This page collects calculated lattice parameter a and band gap for 9 crystals with the wurtzite structure. The calculations were carried out in VASP at the PBE+D3(BJ) level.

```
crystal,a (Å),band gap (eV)
AlN,3.107,4.2
ZrCl,3.226,0.0
AuBr,3.924,0.0
AuSe,4.006,0.0
HgS,4.189,0.0
CuI,4.206,1.3
GaSb,4.321,0.0
MgTe,4.538,2.6
AgI,4.587,1.4
```

The largest lattice parameter a in the table is found for AgI (4.587 Å), the smallest for AlN (3.107 Å). When the band gap and the lattice parameter a are compared across the table, no consistent relation is found.